In the table, 10 single layers are listed together with their electron affinity and minimum direct gap, obtained from optB88-vdW calculations performed in Quantum ESPRESSO 7.5. All structures were relaxed beforehand with PBE+D3(BJ), and these geometries were kept for the present calculations.

| crystal | electron affinity (eV) | minimum direct gap (eV) |
|---|---|---|
| WMoSe2S2 | 4.0 | 1.722 |
| MoSe2 | 4.0 | 1.555 |
| WS2 | 4.0 | 1.921 |
| ZnCdCl4 | 4.1 | 3.981 |
| MoS2 | 4.4 | 1.782 |
| BiSbTe3 | 4.5 | 1.040 |
| Sb2S3 | 5.3 | 1.081 |
| HfS2 | 5.3 | 2.086 |
| SnS2 | 5.5 | 1.754 |
| V2O5 | 7.5 | 1.789 |

- The minimum direct gaps and electron affinities in the table show no consistent connection.
- A mean electron affinity of 4.1 eV is obtained for the 3 crystals that contain molybdenum, compared with 5.2 eV for the others.
- A comparison of WMoSe2S2 and SnS2 shows that a similar minimum direct gap (1.722 eV, 1.754 eV) does not imply a similar electron affinity (4.0 eV, 5.5 eV).